Calculated change in volume per atom, maximum atomic spin moment, maximum gap near the Fermi level and distance to the site's neighbours for point defects in crystals that contain hydrogen

Calculated data: change in volume per atom, maximum atomic spin moment, maximum gap near the Fermi level and distance to the site's neighbours of 9 point defects in crystals that contain hydrogen. Method: PBE. Program: VASP.

| crystal | crystal structure | defect | change in volume (%) | max. spin moment of an atom (μB) | max. gap near the Fermi level (eV) | mean distance to neighbours (Å) |
|---|---|---|---|---|---|---|
| CaHCl | P6_3/mmc | Te-doped, cell of 24 atoms | 4.05 | 0.31 | 3.2 | 3.1305 |
| NaH | I4/mmm | Ba-doped, +1% biaxial strain in the (001) plane, cell of 32 atoms | 4.06 | 0.19 | 2.7 | 2.6269 |
| LaHO | P4/nmm | 12.5% N | 0.69 | 0.41 | 2.0 | 2.4609 |
| Li4ZnH3N3 | Imm2 | 8.33% C | 1.14 | 0.33 | 1.6 | 1.1114 |
| NaH2N | Fddd | C-doped, cell of 32 atoms | 1.97 | 0.40 | 1.4 | 1.1197 |
| BaNaPdH3 | P6_3/mmc | Sr-doped, cell of 36 atoms | 1.79 | 0.06 | 1.0 | 2.5789 |
| LiH2N | Fddd | 25% Si | 22.55 | 0.25 | 0.7 | 1.5288 |
| KVH3 | cubic perovskite | Cr-doped, cell of 40 atoms | 0.11 | 3.58 | 0.4 | 1.9439 |
| FeH4Cl2O2 | C2/m | 12.5% N | -0.53 | 3.70 | 0.3 | 1.0203 |

Te-doped CaHCl has the largest maximum gap near the Fermi level in the table, 3.2 eV. FeH4Cl2O2 with 12.5% N has the smallest maximum gap near the Fermi level, 0.3 eV. Distance to the site's neighbours and maximum gap near the Fermi level tend to rise together. Where the distance to the site's neighbours is larger, the maximum gap near the Fermi level is mostly larger. Compare Cr-doped KVH3 with Li4ZnH3N3 with 8.33% C. Cr-doped KVH3 has the larger distance to the site's neighbours (1.9439 Å against 1.1114 Å), but its maximum gap near the Fermi level is smaller (0.4 eV against 1.6 eV). The distance to the site's neighbours is almost equal for Ba-doped NaH (2.6269 Å) and Sr-doped BaNaPdH3 (2.5789 Å). The maximum gap near the Fermi level is not: 2.7 eV against 1.0 eV.